The table below lists the outward shift of the neighbours and maximum shift of a host atom of 11 point defects in crystals that contain antimony, calculated with rVV10 in the unnamed code.

```json
[
  {"crystal": "GeBi2Sb2S7", "crystal structure": "P3m1", "defect": "Ge-on-S antisite (site 7 of 7), cell of 36 atoms", "mean outward shift of neighbours (Å)": -0.08, "max. shift of a host atom (Å)": 0.23},
  {"crystal": "PbSb4Te7", "crystal structure": "P-3m1", "defect": "Sb-on-Te antisite (site 1 of 4), cell of 36 atoms", "mean outward shift of neighbours (Å)": -0.11, "max. shift of a host atom (Å)": 0.12},
  {"crystal": "YGeSbTe4", "crystal structure": "–", "defect": "Sb vacancy, sheet, cell of 27 atoms", "mean outward shift of neighbours (Å)": 0.01, "max. shift of a host atom (Å)": 0.17},
  {"crystal": "SbAsSe3", "crystal structure": "Pnma", "defect": "Se-on-Sb antisite, cell of 40 atoms", "mean outward shift of neighbours (Å)": -0.04, "max. shift of a host atom (Å)": 0.25},
  {"crystal": "Ge2Sb4Te7Se", "crystal structure": "Cm", "defect": "Se-on-Ge antisite (site 2 of 2), cell of 28 atoms", "mean outward shift of neighbours (Å)": 0.25, "max. shift of a host atom (Å)": 0.32},
  {"crystal": "Ge2BiSbTe5", "crystal structure": "R3m", "defect": "Ge vacancy (site 2 of 2), cell of 35 atoms", "mean outward shift of neighbours (Å)": 0.03, "max. shift of a host atom (Å)": 0.37},
  {"crystal": "Ga2GeSb2Te7", "crystal structure": "P3m1", "defect": "Te vacancy (site 1 of 7), cell of 35 atoms", "mean outward shift of neighbours (Å)": 0.04, "max. shift of a host atom (Å)": 0.16},
  {"crystal": "In3GeSbSe7", "crystal structure": "P3m1", "defect": "Ge-on-In antisite (site 2 of 3), cell of 36 atoms", "mean outward shift of neighbours (Å)": -0.02, "max. shift of a host atom (Å)": 0.10},
  {"crystal": "SbBr3O", "crystal structure": "C2/m", "defect": "Br vacancy (site 3 of 3), cell of 29 atoms", "mean outward shift of neighbours (Å)": -0.50, "max. shift of a host atom (Å)": 1.42},
  {"crystal": "MnSb2Se4", "crystal structure": "C2/m", "defect": "Se vacancy (site 4 of 4), cell of 27 atoms", "mean outward shift of neighbours (Å)": -0.12, "max. shift of a host atom (Å)": 0.35},
  {"crystal": "Sb6Te4Se4S", "crystal structure": "Cm", "defect": "Sb vacancy (site 1 of 4), cell of 29 atoms", "mean outward shift of neighbours (Å)": 0.12, "max. shift of a host atom (Å)": 0.48}
]
```

A trend linking the maximum shift of a host atom to the outward shift of the neighbours cannot be discerned among these values. Values of the maximum shift of a host atom extend from 1.42 Å in the case of the Br vacancy in SbBr3O to 0.10 Å in the case of the Ge-on-In antisite in In3GeSbSe7.